The following table gives calculated maximum gap near the Fermi level and maximum atomic spin moment for 18 point defects in crystals that contain selenium. The calculations used HSE06 and were carried out in VASP. Structural relaxation was done separately, with PBE, ahead of the calculations reported here.

| crystal | crystal structure | defect | max. gap near the Fermi level (eV) | max. spin moment of an atom (μB) |
|---|---|---|---|---|
| SnSe2 | – | Se vacancy, sheet, cell of 35 atoms | 1.163 | 0.000 |
| InSe | – | Si-doped, sheet, cell of 36 atoms | 1.711 | 0.039 |
| ZnGa2Se4 | I-4 | Sb-doped, +3% biaxial strain in the (001) plane, cell of 35 atoms | 1.813 | 0.046 |
| Sb2TeSe2 | – | 14.3% As, sheet | 0.878 | 0.086 |
| PbSe | rock salt | Pb vacancy, cell of 31 atoms | 0.799 | 0.102 |
| InCuSe2 | P3m1 | Se vacancy (next to 1 Cu and 3 In), cell of 35 atoms | 0.264 | 0.128 |
| GeSb2Te2Se2 | – | P-doped, sheet, cell of 28 atoms | 0.358 | 0.169 |
| ZnCd2HgSe4 | Cm | Cu-doped, cell of 32 atoms | 0.806 | 0.188 |
| Zn3Cd2PbSe6 | Cm | Cd vacancy (site 1 of 2), cell of 35 atoms | 1.298 | 0.192 |
| Cd3Te2Se | Imm2 | Sb-doped, cell of 30 atoms | 0.702 | 0.202 |
| MgSeO | R3 | N-doped, cell of 24 atoms | 1.567 | 0.246 |
| MgSe | rock salt | As-doped, cell of 54 atoms | 1.668 | 0.283 |
| Al2TeSe | – | As-doped, sheet, cell of 36 atoms | 1.232 | 0.289 |
| KNaLi2Se2 | P4mm | 12.5% P, +1% biaxial strain in the (001) plane | 1.895 | 0.327 |
| Mg6Te5Se | P3m1 | 5% Bi | 1.408 | 0.354 |
| AlCuSiSe4 | I-4 | Cu-on-Si antisite, cell of 35 atoms | 1.764 | 0.371 |
| HfSeS | – | Hf vacancy (next to 4 S and 2 Se), sheet, cell of 35 atoms | 1.121 | 0.448 |
| MnZn5Se6 | Pmm2 | P-doped, cell of 24 atoms | 0.977 | 4.322 |

The largest maximum gap near the Fermi level in the table belongs to KNaLi2Se2 with 12.5% P, and the smallest maximum gap near the Fermi level belongs to the Se vacancy in InCuSe2. The maximum atomic spin moment and the maximum gap near the Fermi level of these crystals do not follow each other in any clear way.